# The formation energy, maximum zone-centre phonon frequency without LO shift and Young's modulus of crystals of four elements

The table lists the formation energy, maximum zone-centre phonon frequency without LO shift and Young's modulus of 8 crystals of four elements, calculated with PET-MAD-S 1.6+D3(BJ) in UPET.

| crystal | structure | formation energy (eV/atom) | max. phonon at Γ, no LO shift (cm⁻¹) | Young's modulus (GPa) |
|---|---|---|---|---|
| SbAsTe2Se | Cm | -0.1154 | 207.05 | 46 |
| Zn5Hg2Te6Se | Imm2 | -0.4809 | 210.04 | 54 |
| Zn2Hg2SeS3 | R3m | -0.5870 | 326.04 | 53 |
| In8Te3Se3S2 | Pm | -0.5972 | 284.66 | 37 |
| TiPt2Se4S2 | Cm | -0.7477 | 350.02 | 56 |
| ScBiTeSe2 | R3m | -1.0269 | 250.09 | 64 |
| Li2Al2TeSe3 | C2 | -1.1543 | 384.66 | 49 |
| Ca2H2BrCl | P4mm | -1.7244 | 1039.12 | 59 |

As the maximum zone-centre phonon frequency without LO shift increases, the formation energy tends to decrease. Zn2Hg2SeS3 has a higher maximum zone-centre phonon frequency without LO shift than ScBiTeSe2 (326.04 cm⁻¹ against 250.09 cm⁻¹), yet its formation energy is higher, at -0.5870 eV/atom against -1.0269 eV/atom. The mean maximum zone-centre phonon frequency without LO shift is 267.30 cm⁻¹ for the 5 crystals that contain tellurium and 571.73 cm⁻¹ for all other crystals in the table.